### Table of volume per atom and density for crystals that contain cobalt

Values of volume per atom and density are given for 16 crystals that contain cobalt. All were calculated with HSE06 in the unnamed code.

| crystal | structure | volume per atom (Å³) | density (g/cm³) |
|---|---|---|---|
| CoSnO3 | R-3 | 11.4 | 6.6 |
| ZnCo2Si | P4/mmm | 10.8 | 8.2 |
| Co2C | Pnnm | 8.6 | 8.3 |
| Al3CoNi2 | P-3m1 | 11.6 | 6.2 |
| V3Co | Pm-3n | 12.1 | 7.3 |
| V7Co | I4/mmm | 12.5 | 6.9 |
| Co3InN | Pm-3m | 11.1 | 9.2 |
| FeCoNi4Pt3 | Cm | 13.1 | 13.2 |
| Al3Co2Ru | P4/mmm | 11.9 | 7.0 |
| Co4BC | Fdd2 | 8.8 | 8.1 |
| CoAs2O6 | P-31m | 9.9 | 5.7 |
| Nb6CoRh | P-4m2 | 16.4 | 9.1 |
| Co2SiGe | P2_1 | 11.1 | 8.2 |
| Al8CoNi3 | Pm-3m | 14.9 | 4.2 |
| Co2SnPb3 | Fmm2 | 19.7 | 12.1 |
| ZrCoO3 | R-3 | 11.6 | 5.7 |

Sorting the entries by density does not bring the volume per atom into any clear order. Density equals the mean atomic mass divided by the volume per atom. With the mass in u and the volume in Å³, the quotient is multiplied by 1.6605 to give g/cm³. The largest volume per atom in the table belongs to Co2SnPb3 (19.7 Å³), the smallest volume per atom to Co2C (8.6 Å³).